Below are the lattice parameters c of 11 crystals of space group P-62m that contain silicon, as calculated using LDA in VASP. Unlike the other columns, the mean atomic mass is fixed by the formula and not calculated.

| crystal | mean atomic mass (u) | c (Å) |
|---|---|---|
| Mn3Pd3SiGe2 | 73 | 3.3947 |
| Pd2Si | 80 | 3.4275 |
| MnPdSi | 63 | 3.4371 |
| Pt6SiGe2 | 149 | 3.5230 |
| PdPtSi | 110 | 3.5557 |
| HfOsSi | 132 | 3.6786 |
| Ti3Co3Si2Ge | 50 | 3.7068 |
| Ti3Pd3Si2Ge | 66 | 3.7114 |
| Ti3Ir3Si2Ge | 94 | 3.8308 |
| PdWSi | 106 | 3.8566 |
| HfIrSi | 133 | 3.9021 |

No clear trend links mean atomic mass with lattice parameter c across these crystals.